Table of computed surface energy and mean nearest-neighbour distance for films with (100) faces

Calculations with PET-OMat-S in UPET 0.3.1 provided the surface energy and mean nearest-neighbour distance of the 9 films with (100) faces collected in the following table.

```
crystal        crystal structure    film  surface energy (J/m²)  mean nearest-neighbour distance (Å)
CrGeTe2(100)                Pnnm   6.8 Å                   0.25                                2.746
Li2AgSb(100)                Cmcm   4.0 Å                   0.39                                2.661
LaGa2Ni(100)                Cmmm   8.5 Å                   1.00                                2.570
CaNi2Ge2(100)             I4/mmm   6.1 Å                   1.09                                2.453
SiO2(100)               I4_1/amd   5.3 Å                   1.15                                1.692
NiIr2Si6(100)             I4/mmm   7.9 Å                   1.28                                2.372
Si3C(100)                 Pmn2_1   6.7 Å                   1.30                                1.853
Al2Ni(100)                  C2/m  18.9 Å                   1.39                                2.506
Co2SiGe(100)                P2_1   9.0 Å                   1.41                                2.333
```

A higher surface energy is, for the most part, accompanied by a smaller mean nearest-neighbour distance. A counterexample is provided by Al2Ni(100) and SiO2(100). With a surface energy of 1.39 J/m², Al2Ni(100) exceeds the 1.15 J/m² of SiO2(100) in this respect, yet its mean nearest-neighbour distance is larger: 2.506 Å, as opposed to 1.692 Å for SiO2(100).

With surface energies of 1.28 J/m² and 1.30 J/m², NiIr2Si6(100) and Si3C(100) are nearly alike in this respect. Their mean nearest-neighbour distances, however, are 2.372 Å and 1.853 Å respectively. The mean nearest-neighbour distance ranges from 1.692 Å for SiO2(100) to 2.746 Å for CrGeTe2(100).